PBE calculations in VASP gave the effective electron mass and Debye temperature listed here for 7 crystals that contain oxygen.

| crystal | structure | electron mass (mₑ) | elastic Debye temperature (K) |
|---|---|---|---|
| Cu2O | Pn-3m | 0.926 | 166.91 |
| SrPbS2O6 | Pm | 1.155 | 290.30 |
| SiSnN2O | Cc | 0.401 | 458.54 |
| TiO2 | Fd-3m | 0.957 | 359.70 |
| Sr2CaO3 | P-3m1 | 0.537 | 473.68 |
| SrZrO3 | cubic perovskite | 0.511 | 564.14 |
| SiGe2SnO8 | P2 | 0.226 | 671.40 |

The Debye temperature ranged from 166.91 K for Cu2O to 671.40 K for SiGe2SnO8. Where the effective electron mass was larger, the Debye temperature was mostly lower. SrPbS2O6 and Cu2O did not fit the tendency. SrPbS2O6 had the larger effective electron mass, 1.155 mₑ against 0.926 mₑ, and still the higher Debye temperature, 290.30 K against 166.91 K.